Titanium-doped crystals that contain nitrogen: substitution energy, distance to the site's neighbours and change in volume per atom

Listed here are 14 titanium-doped crystals that contain nitrogen with their substitution energy, distance to the site's neighbours and change in volume per atom. The values come from calculations with PET-MAD-S 1.6, run in UPET.

```
crystal,crystal structure,defect,substitution energy (eV),mean distance to neighbours (Å),change in volume (%)
Hf4CN3,Pm-3m,"Ti-doped, cell of 32 atoms",-0.02,2.264,-0.685
ZrHfN2,P-3m1,"Ti-doped, cell of 32 atoms",0.30,2.242,-0.964
ZrTaN2,P-6m2,"Ti-doped, cell of 36 atoms",0.13,2.241,-1.039
YInN2,P4/mmm,"Ti-doped, cell of 32 atoms",-3.77,2.238,-0.552
Ta3CN2,R32,"Ti-doped, cell of 24 atoms",-0.48,2.232,-0.805
TaN,WC type,"Ti-doped, cell of 36 atoms",-1.64,2.226,-0.579
TaNb4N5,P-6m2,"Ti-doped, cell of 40 atoms",-1.17,2.225,-0.406
Ta2Nb3N5,P-6m2,"Ti-doped, cell of 40 atoms",-1.22,2.224,-0.360
Y2Sc3N5,C2/m,"Ti-doped, cell of 30 atoms",0.55,2.214,-0.970
Zr2TaNbN4,Pmm2,"Ti-doped, cell of 32 atoms",-1.00,2.208,-0.581
WMo3N4,P-3m1,"Ti-doped, cell of 32 atoms",-3.39,2.205,-0.233
YSc2In2N5,R3m,"Ti-doped, cell of 40 atoms",0.20,2.200,-1.549
TaMo3N4,P-6m2,"Ti-doped, cell of 32 atoms",-1.47,2.173,-0.627
Sc4AlN5,I4/m,"Ti-doped, cell of 30 atoms",0.40,2.139,-1.091
```

Crystals with a larger change in volume per atom tend to have a lower substitution energy. Ti-doped Y2Sc3N5 runs against this tendency: its change in volume per atom of -0.970 % is larger than that of Ti-doped YSc2In2N5 (-1.549 %), yet its substitution energy, 0.55 eV, is higher than the 0.20 eV of Ti-doped YSc2In2N5. A mean substitution energy of 0.38 eV holds for the 3 crystals that contain scandium. For the remaining crystals it is -1.25 eV.